## Volume per atom and minimum direct gap of crystals that contain tellurium, calculated

Calculated values of volume per atom and minimum direct gap follow for 8 crystals that contain tellurium. Method: AM05. Program: VASP. The mean atomic mass is not a calculated result. It follows from the formula.

| crystal | volume per atom (Å³) | mean atomic mass (u) | minimum direct gap (eV) |
|---|---|---|---|
| SnTe2O6 (Pa-3) | 17.4 | 52 | 3.419 |
| ZnTe (P6_422) | 25.3 | 96 | 0.443 |
| Zn3Te2S (C222) | 25.0 | 81 | 1.104 |
| BaTe3 (P-42_1m) | 33.4 | 130 | 0.762 |
| LiAlTe2 (R3m) | 29.9 | 72 | 0.356 |
| Mg3ZnTe4 (P-43m) | 32.4 | 81 | 1.889 |
| LiAlTe2 (I-42d) | 30.1 | 72 | 2.406 |
| Rb2NiTe2 (Immm) | 33.6 | 97 | 0.665 |

The trend is positive. Crystals whose volume per atom is larger usually show a higher mean atomic mass. Compare LiAlTe2 (R3m) and Zn3Te2S. Volume per atom: 29.9 Å³ and 25.0 Å³. Mean atomic mass: 72 u and 81 u. So LiAlTe2 (R3m) has the larger volume per atom but the lower mean atomic mass. Compare also LiAlTe2 (I-42d) with ZnTe. The volume per atom is larger for LiAlTe2 (I-42d) (30.1 Å³) than for ZnTe (25.3 Å³). The mean atomic mass does not follow. It is lower for LiAlTe2 (I-42d) (72 u) than for ZnTe (96 u). A similar volume per atom does not mean a similar mean atomic mass. BaTe3 and Rb2NiTe2 show 33.4 Å³ and 33.6 Å³, but 130 u and 97 u. The volume per atom of Rb2NiTe2 is the largest in the set (33.6 Å³). The volume per atom of SnTe2O6 is the smallest (17.4 Å³).